Crystals of space group Pmc2_1 that contain nitrogen: lattice parameter b, effective electron mass, effective hole mass and lattice parameter c

The table below lists lattice parameter b, effective electron mass, effective hole mass and lattice parameter c for 8 crystals of space group Pmc2_1 that contain nitrogen, all calculated with r2SCAN in VASP.

\begin{tabular}{lrrrr}
\hline
crystal & b (Å) & electron mass (mₑ) & hole mass (mₑ) & c (Å) \\
\hline
ScInN2 & 6.128 & 0.35 & 1.616 & 5.514 \\
MgAlNO & 5.646 & 0.32 & 1.463 & 4.920 \\
AlCdNO & 6.021 & 0.24 & 1.069 & 5.287 \\
ZnAlNO & 5.519 & 0.27 & 0.984 & 5.089 \\
InAlN2 & 5.773 & 0.20 & 0.595 & 5.374 \\
AlGaPN & 6.047 & 0.28 & 0.476 & 5.683 \\
Al2PN & 6.041 & 0.26 & 0.449 & 5.618 \\
GaInN2 & 5.861 & 0.10 & 0.259 & 5.462 \\
\hline
\end{tabular}

A larger lattice parameter b goes, on the whole, with a larger lattice parameter c. Compared with AlGaPN, ScInN2 has a larger lattice parameter b, 6.128 Å against 6.047 Å. Even so, its lattice parameter c of 5.514 Å is smaller than that of AlGaPN, 5.683 Å. Among the 3 crystals that contain oxygen, the lattice parameter c averages 5.099 Å. The remaining crystals average 5.530 Å.